Table of electron affinity, band gap and ionisation energy for films that contain oxygen

We calculated the electron affinity, band gap and ionisation energy of 8 films that contain oxygen with optB86b-vdW. The calculations were run in VASP 6.6.1. The results are in the table. The crystal structures were relaxed with PBE before these calculations.

| crystal | crystal structure | film | electron affinity (eV) | band gap (eV) | ionisation energy (eV) |
|---|---|---|---|---|---|
| TiO2(100) | rutile | 9.3 Å | 5.5 | 2.4 | 7.86 |
| HfGeO4(100) | Cmmm | 13.1 Å | 7.0 | 1.0 | 8.08 |
| ZnBeO2(11-20) | P3m1 | 4.5 Å | 3.8 | 2.6 | 6.39 |
| SiO2(100) | P4_12_12 | 10.2 Å | 5.2 | 2.1 | 7.32 |
| GeO2(0001) | P3_221 | 5.8 Å | 6.5 | 1.8 | 8.29 |
| Y2O3(0001) | R-3c | 5.1 Å | 1.8 | 1.8 | 3.54 |
| La2SO2(11-20) | P-3m1 | 8.1 Å | 2.0 | 2.4 | 4.39 |
| In2Ge2O7(110) | C2/m | 16.0 Å | 6.1 | 1.4 | 7.55 |

In the table, the ionisation energy ranges from 3.54 eV for Y2O3(0001) to 8.29 eV for GeO2(0001). So GeO2(0001) has the highest ionisation energy and Y2O3(0001) the lowest ionisation energy. In most cases, a higher ionisation energy goes with a larger electron affinity. There may be exceptions. TiO2(100) and In2Ge2O7(110) go against this trend. The ionisation energy of TiO2(100) is higher (7.86 eV against 7.55 eV). But its electron affinity is smaller (5.5 eV against 6.1 eV). Of the crystals in the table, 3 contain germanium. On average, their ionisation energy is 7.97 eV. For the remaining ones it is 5.90 eV.